Calculated values of density, Debye temperature, bulk modulus and minimum optical phonon frequency across crystals of 5 elements

This table collects the calculated density, Debye temperature, bulk modulus and minimum optical phonon frequency of 8 crystals of 5 elements. SevenNet serves for all calculations, which use SevenNet-0.

| crystal | structure | density (g/cm³) | elastic Debye temperature (K) | bulk modulus (GPa) | min. optical phonon at Γ (cm⁻¹) |
|---|---|---|---|---|---|
| ZrHfSiGeO8 | Imm2 | 6.34 | 614.78 | 219.29 | 46.6 |
| SrLi2MgP2O8 | P-3 | 3.38 | 551.61 | 85.17 | 76.8 |
| HfSiGePbO8 | Imm2 | 7.67 | 517.72 | 189.66 | 49.4 |
| Al5CoCuIrRu2 | Pm | 8.24 | 353.35 | 176.85 | 83.7 |
| ScAlGaInS6 | Cm | 3.61 | 295.27 | 58.41 | 62.4 |
| CdAg2GeSe2S2 | Fmm2 | 5.06 | 163.58 | 46.29 | 34.6 |
| Cu2HgSiTe3S | Cm | 6.05 | 158.96 | 40.94 | 26.9 |
| NaY3TeSeS3 | P-6 | 2.77 | 132.43 | 29.81 | 38.5 |

The highest density belongs to Al5CoCuIrRu2 (8.24 g/cm³) and the lowest density to NaY3TeSeS3 (2.77 g/cm³). The bulk modulus and the density follow a common trend: where the bulk modulus is higher, the density is usually higher too. SrLi2MgP2O8 and Cu2HgSiTe3S illustrate a departure: the bulk modulus is 85.17 GPa for SrLi2MgP2O8 and 40.94 GPa for Cu2HgSiTe3S, but the density of SrLi2MgP2O8 (3.38 g/cm³) is lower than that of Cu2HgSiTe3S (6.05 g/cm³). We find a further counterexample in ZrHfSiGeO8 and Al5CoCuIrRu2. With 219.29 GPa, ZrHfSiGeO8 has the higher bulk modulus, while Al5CoCuIrRu2 reaches 176.85 GPa. The density of ZrHfSiGeO8, however, is lower, at 6.34 g/cm³ compared with 8.24 g/cm³ for Al5CoCuIrRu2. The 3 crystals that contain silicon have a mean density of 6.69 g/cm³, and the remaining ones a mean density of 4.61 g/cm³. These calculations do not show whether all of these crystals can be made, and some of them exist only on paper.